### Volume per atom and density across a set of crystals that contain aluminium

For this exercise we calculated the volume per atom and density of 14 crystals that contain aluminium with PBEsol+D3(BJ), using GPAW, and collected the results in the table. Unlike the other values, the mean atomic mass needs no calculation beyond the formula.

| crystal | mean atomic mass (u) | volume per atom (Å³) | density (g/cm³) |
|---|---|---|---|
| TiAl3 (Pmm2) | 32.20 | 15.27 | 3.50 |
| TiAl (WC type) | 37.42 | 15.52 | 4.00 |
| Al2Cu (P4/mmm) | 39.17 | 15.37 | 4.23 |
| Al2Cu (I4/mcm) | 39.17 | 13.95 | 4.66 |
| Al3Cu2 (P-3m1) | 41.61 | 14.06 | 4.91 |
| Ti3Al (P-6m2) | 42.65 | 15.81 | 4.48 |
| Ti3Al (Fm-3m) | 42.65 | 15.41 | 4.59 |
| MgAl2Ge2 (P-3m1) | 44.71 | 18.87 | 3.93 |
| AlCu (CsCl type) | 45.26 | 12.49 | 6.02 |
| AlCo3 (Cu3Au type) | 50.95 | 10.71 | 7.90 |
| AlCu3 (Cu3Au type) | 54.41 | 11.56 | 7.82 |
| Zr2AlSi (Amm2) | 59.38 | 17.71 | 5.57 |
| AlRu (CsCl type) | 64.03 | 12.87 | 8.26 |
| AlAu (CsCl type) | 111.98 | 15.54 | 11.96 |

Compare the mean atomic mass with the density: where one is higher, the other is usually higher too. A counterexample is found in MgAl2Ge2 and Al2Cu (I4/mcm): 44.71 u against 39.17 u in mean atomic mass, so MgAl2Ge2 has the higher mean atomic mass, but 3.93 g/cm³ against 4.66 g/cm³ in density, so its density is lower. Compared with Al2Cu (I4/mcm), the crystal MgAl2Ge2 has heavier atoms but is still less dense. Its atoms take up more room, 18.87 Å³ against 13.95 Å³ per atom. With density equal to mean atomic mass divided by volume per atom, the larger volume explains the difference completely.